This table gives 13 crystals that contain germanium with their band gaps, calculated in VASP with HSEsol. All structures had been relaxed with PBE before these calculations. The mean atomic mass column comes from the formula, not from the calculations.

| crystal | band gap (eV) | mean atomic mass (u) |
|---|---|---|
| Si3Ge (P-4m2) | 0.9 | 39.2 |
| TiGe2SnO6 (Pmm2) | 2.7 | 40.8 |
| SiGe3 (P-4m2) | 0.7 | 61.5 |
| GeSn2Te2Se (P3m1) | 0.6 | 107.4 |
| Si7Ge4Sn3 (Cm) | 0.8 | 60.2 |
| ZnGeSeS (Pmm2) | 0.0 | 62.3 |
| Si7Ge5 (P3m1) | 0.7 | 46.6 |
| ZrGeO3 (Amm2) | 3.5 | 42.4 |
| Si2Ge (P3m1) | 1.1 | 42.9 |
| Li4SiGeS6 (Cm) | 3.3 | 26.7 |
| Hf3GeO8 (Amm2) | 3.7 | 61.3 |
| GeTe (rock salt) | 0.6 | 100.1 |
| GeSnC2 (R3m) | 1.9 | 53.8 |

Crystals with a larger band gap mostly have a lower mean atomic mass, with some exceptions. Hf3GeO8 and Si3Ge go against this: Hf3GeO8 has the larger band gap (3.7 eV against 0.9 eV) but the higher mean atomic mass (61.3 u against 39.2 u). Crystals that contain oxygen (3 of them) average 3.3 eV in band gap. The others average 1.1 eV. The largest band gap belongs to Hf3GeO8 (3.7 eV), the smallest band gap to ZnGeSeS (0.0 eV).

These results do not tell whether every crystal here can be made, and some exist only on paper.